Calculated minimum optical phonon frequency, mean nearest-neighbour distance and density of crystals of four elements

We calculated the minimum optical phonon frequency, mean nearest-neighbour distance and density of 13 crystals of four elements with PBEsol+D3(BJ). The calculations used SIESTA. The table gives the results.

```json
[
  {"crystal": "AlGaPN (R3m)", "min. optical phonon at Γ (cm⁻¹)": 112.0, "mean nearest-neighbour distance (Å)": 2.06, "density (g/cm³)": 3.9},
  {"crystal": "BaAlSiH (P3m1)", "min. optical phonon at Γ (cm⁻¹)": 158.1, "mean nearest-neighbour distance (Å)": 2.13, "density (g/cm³)": 4.1},
  {"crystal": "AlBSbP (R3m)", "min. optical phonon at Γ (cm⁻¹)": 93.1, "mean nearest-neighbour distance (Å)": 2.15, "density (g/cm³)": 4.1},
  {"crystal": "InBSbP (R3m)", "min. optical phonon at Γ (cm⁻¹)": 62.9, "mean nearest-neighbour distance (Å)": 2.19, "density (g/cm³)": 5.4},
  {"crystal": "Ga3AsPN (Imm2)", "min. optical phonon at Γ (cm⁻¹)": 68.0, "mean nearest-neighbour distance (Å)": 2.20, "density (g/cm³)": 5.2},
  {"crystal": "Zn4CdSe3S2 (I-4m2)", "min. optical phonon at Γ (cm⁻¹)": 38.7, "mean nearest-neighbour distance (Å)": 2.40, "density (g/cm³)": 5.1},
  {"crystal": "CdAu2SnS4 (I-42m)", "min. optical phonon at Γ (cm⁻¹)": -41.8, "mean nearest-neighbour distance (Å)": 2.46, "density (g/cm³)": 6.8},
  {"crystal": "AlGa2SbAs2 (I-4m2)", "min. optical phonon at Γ (cm⁻¹)": 54.9, "mean nearest-neighbour distance (Å)": 2.49, "density (g/cm³)": 5.0},
  {"crystal": "AlInSbP (P-4m2)", "min. optical phonon at Γ (cm⁻¹)": 42.8, "mean nearest-neighbour distance (Å)": 2.53, "density (g/cm³)": 4.6},
  {"crystal": "Zn3HgTe2Se2 (P3m1)", "min. optical phonon at Γ (cm⁻¹)": 11.0, "mean nearest-neighbour distance (Å)": 2.55, "density (g/cm³)": 6.3},
  {"crystal": "CaMgZn4As4 (P2/m)", "min. optical phonon at Γ (cm⁻¹)": 58.3, "mean nearest-neighbour distance (Å)": 2.55, "density (g/cm³)": 5.5},
  {"crystal": "CdHgSeS (P3m1)", "min. optical phonon at Γ (cm⁻¹)": 19.5, "mean nearest-neighbour distance (Å)": 2.56, "density (g/cm³)": 6.6},
  {"crystal": "Zn2HgTe2Se (I-4m2)", "min. optical phonon at Γ (cm⁻¹)": 16.7, "mean nearest-neighbour distance (Å)": 2.59, "density (g/cm³)": 6.6}
]
```

A trend links the two properties. When the minimum optical phonon frequency is higher, the mean nearest-neighbour distance is usually smaller. CaMgZn4As4 and CdAu2SnS4 go against this trend. The minimum optical phonon frequency of CaMgZn4As4 is higher (58.3 cm⁻¹ against −41.8 cm⁻¹). Yet its mean nearest-neighbour distance is larger: 2.55 Å against 2.46 Å. Zn2HgTe2Se has the largest mean nearest-neighbour distance, 2.59 Å. AlGaPN has the smallest mean nearest-neighbour distance, 2.06 Å. Negative entries in the table denote imaginary phonon frequencies. These indicate that the structure is not stable in this form.